### A table of ionisation energy, electron affinity and minimum direct gap for films with (11-20) faces

This table gives calculated values of ionisation energy, electron affinity and minimum direct gap for 13 films with (11-20) faces. The calculations were done with LDA in VASP 6.6.1. Before these calculations, the crystal structures were relaxed with a different method, PBE.

```
crystal,crystal structure,film,ionisation energy (eV),electron affinity (eV),minimum direct gap (eV)
KCaCO3F(11-20),P-6m2,10.3 Å,6.0,2.1,3.896
BeSe(11-20),wurtzite,3.7 Å,6.7,3.0,3.706
SiGe(11-20),P3m1,"4.0 Å, H-capped",5.2,3.1,2.039
AlN(11-20),wurtzite,4.7 Å,5.7,3.7,1.997
Si2GeSn(11-20),P3m1,"8.2 Å, H-capped",4.9,3.6,1.646
Si(11-20),R-3,"7.1 Å, H-capped",5.0,3.7,1.568
Si2Ge(11-20),P3m1,"5.9 Å, H-capped",4.9,3.5,1.427
Pb2SeS(11-20),R-3m,8.6 Å,4.9,3.8,1.237
Si3Sn(11-20),R3m,"10.2 Å, H-capped",4.7,3.8,0.931
InAs(11-20),wurtzite,8.7 Å,5.3,4.4,0.919
HgCdTe2(11-20),R3m,9.4 Å,5.3,4.5,0.812
HfSiC2(11-20),R3m,6.6 Å,4.1,3.4,0.769
LiBC(11-20),P6_3/mmc,4.1 Å,4.0,3.8,0.485
```

Of the crystals in the table, HgCdTe2(11-20) has the largest electron affinity, at 4.5 eV, and KCaCO3F(11-20) has the smallest, at 2.1 eV. In most cases, a crystal whose electron affinity is larger has a smaller minimum direct gap. Compare Pb2SeS(11-20) with HfSiC2(11-20). Although Pb2SeS(11-20) has the larger electron affinity of the two (3.8 eV and 3.4 eV), its minimum direct gap of 1.237 eV is larger than the 0.769 eV of HfSiC2(11-20). We see this again for AlN(11-20) and Si2Ge(11-20). Here AlN(11-20) has the larger electron affinity, 3.7 eV compared with 3.5 eV for Si2Ge(11-20). Even so, its minimum direct gap is larger, at 1.997 eV as opposed to 1.427 eV. The 3 crystals that contain carbon have a mean electron affinity of 3.1 eV, while the rest have a mean of 3.7 eV.